# Calculated minimum direct gaps of crystals that contain chlorine

Calculations with PBEsol in PySCF 2.15.1 were carried out for 12 crystals that contain chlorine, and the resulting minimum direct gaps are tabulated below. Before the values were computed, the structures were relaxed with PBE. The mean atomic mass is not a result of the calculations but follows directly from the chemical formula.

| crystal | mean atomic mass (u) | minimum direct gap (eV) |
|---|---|---|
| Cs2Sn2Br3Cl3 (P4mm) | 84.93 | 0.66 |
| Rb2ZrCl6 (Fm-3m) | 52.76 | 3.54 |
| Cs2PtCl6 (Fm-3m) | 74.84 | 1.95 |
| BaBrCl (P4/nmm) | 84.23 | 4.28 |
| K5BrCl4 (R-3m) | 41.72 | 4.29 |
| YClO (P4/nmm) | 46.79 | 5.14 |
| NaLiCl2 (P4/mmm) | 25.21 | 5.20 |
| Rb2SnCl6 (Fm-3m) | 55.82 | 2.40 |
| Cs2HfCl6 (Fm-3m) | 73.00 | 4.18 |
| CsPbCl3 (cubic perovskite) | 89.29 | 1.95 |
| Cs2GeCl6 (Fm-3m) | 61.24 | 2.13 |
| Cs2ZrCl6 (Fm-3m) | 63.30 | 3.64 |

At one end of the range lies NaLiCl2, whose minimum direct gap of 5.20 eV is the largest in the table. At the other end lies Cs2Sn2Br3Cl3, with 0.66 eV. On the whole, a higher mean atomic mass is accompanied by a smaller minimum direct gap, though some exceptions occur. If BaBrCl is compared with Rb2SnCl6, the tendency is seen to be reversed. The mean atomic mass of BaBrCl (84.23 u) is higher than that of Rb2SnCl6 (55.82 u), whereas its minimum direct gap (4.28 eV) is larger than that of Rb2SnCl6 (2.40 eV). A further exception is given by Cs2HfCl6 and Rb2ZrCl6: Cs2HfCl6 has the higher mean atomic mass (73.00 u against 52.76 u), yet its minimum direct gap of 4.18 eV is larger than the 3.54 eV found for Rb2ZrCl6. A mean minimum direct gap of 2.42 eV is obtained for the 6 crystals that contain caesium, and one of 4.14 eV for the rest.